## Table of maximum atomic spin moment and maximum gap near the Fermi level for point defects in crystals that contain niobium

The table below gives the maximum atomic spin moment and maximum gap near the Fermi level for 8 point defects in crystals that contain niobium, all of them calculated with PBEsol in GPAW. The crystal structures were relaxed beforehand with PBE.

| crystal | crystal structure | defect | max. spin moment of an atom (μB) | max. gap near the Fermi level (eV) |
|---|---|---|---|---|
| Mg4NbAlO8 | I-4 | Mg vacancy, cell of 27 atoms | 0.418 | 3.386 |
| Ta3NbO10 | Cm | 10% N | 0.224 | 0.661 |
| Y2TaNbO8 | C2 | 6.25% N | 0.239 | 2.657 |
| Li2TaNbO6 | R3 | Pb-doped, cell of 40 atoms | 0.204 | 3.301 |
| YNbSi2O8 | I-4m2 | 25% Ga | 0.084 | 2.372 |
| KNbF6 | P4_2/mcm | Sn-doped, cell of 32 atoms | 0.118 | 5.330 |
| LaYNb2O8 | C2 | Nb interstitial, cell of 25 atoms | 0.326 | 2.297 |
| Li16Nb2N8O | R-3 | N interstitial, cell of 28 atoms | 0.165 | 1.134 |

Across this set, the maximum gap near the Fermi level does not follow the maximum atomic spin moment in any clear way.